Calculated band gap, electron affinity and ionisation energy of films with (100) faces

The table below lists the calculated band gap, electron affinity and ionisation energy of 7 films with (100) faces. All values were obtained with HSE06 in VASP. Before these calculations, the structures had been relaxed with PBE.

```
crystal,crystal structure,film,band gap (eV),electron affinity (eV),ionisation energy (eV)
BiSbSe3(100),Pnma,11.6 Å,1.50,4.25,5.745
HfTiO4(100),I-4m2,5.9 Å,4.12,3.58,7.704
GaAlAs2(100),Pmn2_1,8.1 Å,2.23,3.56,5.786
SnPbSe2(100),P4/nmm,4.3 Å,1.87,3.26,5.134
Al4GaP5(100),I-4m2,7.8 Å,2.15,4.04,6.192
Sc2GeTe3Se(100),Imm2,14.5 Å,1.18,3.86,5.042
SiO2(100),Pna2_1,10.3 Å,3.81,4.26,8.074
```

The values of the ionisation energy span from 5.042 eV, found for Sc2GeTe3Se(100), to 8.074 eV, found for SiO2(100). There is a broad tendency for the band gap to be larger in crystals whose ionisation energy is higher. An exception is BiSbSe3(100): its ionisation energy is higher than that of SnPbSe2(100) (5.745 eV against 5.134 eV), yet its band gap is smaller (1.50 eV against 1.87 eV). Of the entries, 3 crystals contain selenium, and their mean ionisation energy is 5.307 eV, whereas the remaining crystals average 6.939 eV.